# Crystals of space group R-3c that contain oxygen, computed band gaps

Below are band gaps of 8 crystals of space group R-3c that contain oxygen. The values come from r2SCAN calculations run in GPAW. Structures were relaxed beforehand with PBE. The mass column is derived from the formula alone.

```
crystal,mean atomic mass (u),band gap (eV)
LiOsO3,49,0.000
AlInO3,38,2.574
In2O3,56,1.526
GaBO3,26,4.386
LiBiO3,53,0.832
Al2O3,20,6.780
Ga2O3,37,2.992
CuOsO3,60,0.000
```

The table shows mean atomic mass falling as band gap rises. Crystals with a larger band gap mostly have a lower mean atomic mass. In2O3 and LiOsO3 go against this tendency. In2O3 has the larger band gap (1.526 eV against 0.000 eV), yet its mean atomic mass is higher: 56 u against 49 u. The series Al2O3 6.780 eV, Ga2O3 2.992 eV, In2O3 1.526 eV shows band gap decreasing at every step down the group.